**Net spin moments per atom across a set of crystals of space group P3m1**

In VASP, with PBEsol, the net spin moments per atom were calculated for 8 crystals of space group P3m1, and the table reports the results. The crystal structures had been relaxed with PBE before these calculations. Unlike the other columns, the mean atomic mass comes from the formula rather than from the calculations.

| crystal | mean atomic mass (u) | net moment per atom (μB) |
|---|---|---|
| TiMoN2 | 43 | 0.1 |
| Al7Co4Cu3 | 44 | 0.2 |
| TaCrMoC3 | 61 | 0.3 |
| TiCrN2 | 32 | 0.5 |
| CoPd | 83 | 1.1 |
| MnCdS2 | 58 | 1.2 |
| MnCdTeSe | 93 | 1.3 |
| NaMn7O7F | 34 | 2.2 |

At 2.2 μB, the net spin moment per atom of NaMn7O7F is the largest in the set. That of TiMoN2, 0.1 μB, is the smallest. Across this set, the net spin moment per atom does not follow the mean atomic mass in any clear way.